### Crystals of space group Cm that contain selenium: minimum direct gaps

The calculations cover 13 crystals of space group Cm that contain selenium. They were run with PBE+D3 in GPAW. The table collects the resulting minimum direct gaps. The crystal structures were relaxed beforehand with PBE+D3(BJ). Mean atomic mass needs no calculation of the crystal. The formula fixes it.

| crystal | minimum direct gap (eV) | mean atomic mass (u) |
|---|---|---|
| BiSbTe2Se | 0.1 | 133 |
| GaIn3Te2Se2 | 0.2 | 103 |
| In6Se5S | 0.4 | 93 |
| In4Se3S | 0.4 | 91 |
| GaIn2Se3 | 0.4 | 89 |
| In2SeS | 0.5 | 85 |
| GaIn2Se2S | 0.4 | 82 |
| Ga3InSe4 | 0.6 | 80 |
| SnSeS | 0.9 | 77 |
| Al2GaInSe6 | 0.7 | 71 |
| Ga6Se5S | 0.9 | 70 |
| Sn2SeS3 | 1.2 | 69 |
| Al6Se5S | 1.6 | 49 |

Crystals with a larger minimum direct gap mostly have a lower mean atomic mass. This is a tendency, not a strict rule. In2SeS and GaIn2Se2S do not fit the tendency. In2SeS has a larger minimum direct gap (0.5 eV, against 0.4 eV for GaIn2Se2S). Its mean atomic mass is higher all the same (85 u, against 82 u).